The 9 crystals of space group Fddd that contain arsenic in the table below are compared by their lattice parameter c, formation energy and lattice parameter b. Every entry is a calculated value, obtained with PBE as implemented in VASP.

```
crystal   c (Å)  formation energy (eV/atom)  b (Å)
BaCo2As4  20.92                      -0.443   9.94
SrCo2As4  21.01                      -0.391   9.70
LaCo2As4  21.08                      -0.441   9.51
SrFe2As4  21.09                      -0.340   9.63
BaFe2As4  21.16                      -0.389   9.86
BaNi2As4  20.38                      -0.499  10.31
MnSnAs    18.39                       0.040   9.41
BaMn2As4  21.59                      -0.364   9.91
DyNi2As4  21.62                      -0.351   9.00
```

As a rule, though not without exceptions, the formation energy falls as the lattice parameter b rises. One departure from the rule concerns BaMn2As4 and LaCo2As4. Although BaMn2As4 has the larger lattice parameter b (9.91 Å, compared with 9.51 Å), its formation energy of -0.364 eV/atom is higher than the -0.441 eV/atom of LaCo2As4. Among these crystals, MnSnAs has the highest formation energy, at 0.040 eV/atom, and BaNi2As4 the lowest, at -0.499 eV/atom.